The table below lists minimum direct gap, electron affinity and ionisation energy for 9 sheets that contain selenium, all calculated with LAK in VASP 6.6.1. Before these calculations, the crystal structures were relaxed with a different method, r2SCAN+D3(BJ).

| crystal | form | minimum direct gap (eV) | electron affinity (eV) | ionisation energy (eV) |
|---|---|---|---|---|
| GaSe | single layer | 3.0 | 3.18 | 6.110 |
| W2TeSe3 | 2 layers | 1.5 | 3.86 | 5.259 |
| Sb4Te5Se | 2 layers | 0.6 | 4.10 | 4.671 |
| Sb2Te2Se | 2 layers | 0.7 | 4.17 | 4.833 |
| ZrHf4Se10 | 2 layers | 1.0 | 4.93 | 5.942 |
| Sn2Se3S | 2 layers | 1.4 | 5.06 | 6.379 |
| ZrSeS | 2 layers | 1.1 | 5.21 | 6.251 |
| ZrPtSn2Se8 | single layer | 0.9 | 5.31 | 6.132 |
| ZrSn3Se8 | 2 layers | 0.9 | 5.58 | 6.436 |

- The electron affinity runs from 3.18 eV for GaSe up to 5.58 eV for ZrSn3Se8.
- As a rule, crystals with a higher ionisation energy here also have a larger electron affinity, though not every pair follows it.
- The tendency does not hold for GaSe and Sb2Te2Se. The ionisation energy is 6.110 eV for GaSe and 4.833 eV for Sb2Te2Se, while the electron affinity is 3.18 eV and 4.17 eV respectively, so the electron affinity of GaSe is smaller.
- A further counterexample: Sn2Se3S has a higher ionisation energy than ZrPtSn2Se8, 6.379 eV compared with 6.132 eV, and still its electron affinity (5.06 eV) is smaller than that of ZrPtSn2Se8 (5.31 eV).
- GaSe and ZrPtSn2Se8 have nearly the same ionisation energy (6.110 eV and 6.132 eV), but clearly different electron affinities: 3.18 eV against 5.31 eV.